## Calculated volume per atom and lattice parameter c of crystals of space group P6_322 that contain aluminium

Calculations with PBE in VASP 6.6.1 were carried out for 6 crystals of space group P6_322 that contain aluminium. The table gives the resulting volume per atom and lattice parameter c. The column for mean atomic mass is computed from the formula of each crystal and is independent of the method used.

| crystal | volume per atom (Å³) | mean atomic mass (u) | c (Å) |
|---|---|---|---|
| NbAl5 | 16.4 | 38.0 | 9.05 |
| TaAl5 | 16.3 | 52.6 | 9.02 |
| VZnAl4 | 15.5 | 37.4 | 8.93 |
| Al5Mo | 15.5 | 38.5 | 8.89 |
| Al5W | 15.5 | 53.1 | 8.89 |
| CrAl5 | 14.7 | 31.2 | 8.76 |

No crystal in the table exceeds the lattice parameter c of NbAl5, which is 9.05 Å, and none falls below that of CrAl5, which is 8.76 Å. A larger volume per atom mostly goes together with a larger lattice parameter c in this table.